Selected crystals of three elements and their calculated band gap, maximum zone-centre phonon frequency without LO shift, volume per atom and minimum optical phonon frequency

Listed below are 6 crystals of three elements together with their band gap, maximum zone-centre phonon frequency without LO shift, volume per atom and minimum optical phonon frequency. These quantities were computed with r2SCAN+D3(BJ), and the calculations were run in VASP.

| crystal | band gap (eV) | max. phonon at Γ, no LO shift (cm⁻¹) | volume per atom (Å³) | min. optical phonon at Γ (cm⁻¹) |
|---|---|---|---|---|
| BiSbTe3 (R3m) | 0.47 | 164.9 | 33.817 | 43.0 |
| H3C4S (P2_1/c) | 2.70 | 3236.5 | 11.300 | 37.4 |
| GaInSb2 (P3m1) | 0.00 | 211.5 | 31.548 | 29.2 |
| Hg2ICl (I4mm) | 2.03 | 245.5 | 31.997 | 33.0 |
| H2C3S2 (P2_1/c) | 1.42 | 3216.5 | 13.420 | 40.5 |
| CdH6C2 (P2_1/c) | 4.09 | 3127.6 | 9.861 | 25.7 |

The volume per atom and the maximum zone-centre phonon frequency without LO shift vary largely in opposite directions: a larger volume per atom usually coincides with a lower maximum zone-centre phonon frequency without LO shift. A counterexample is provided by H3C4S and CdH6C2. With a volume per atom of 11.300 Å³, H3C4S exceeds the 9.861 Å³ of CdH6C2 in this respect, yet its maximum zone-centre phonon frequency without LO shift is higher: 3236.5 cm⁻¹, as opposed to 3127.6 cm⁻¹ for CdH6C2. Taken as a group, the 3 crystals that contain carbon reach a mean volume per atom of 11.527 Å³. The mean for the rest of the table is 32.454 Å³. The volume per atom ranges from 9.861 Å³ for CdH6C2 to 33.817 Å³ for BiSbTe3.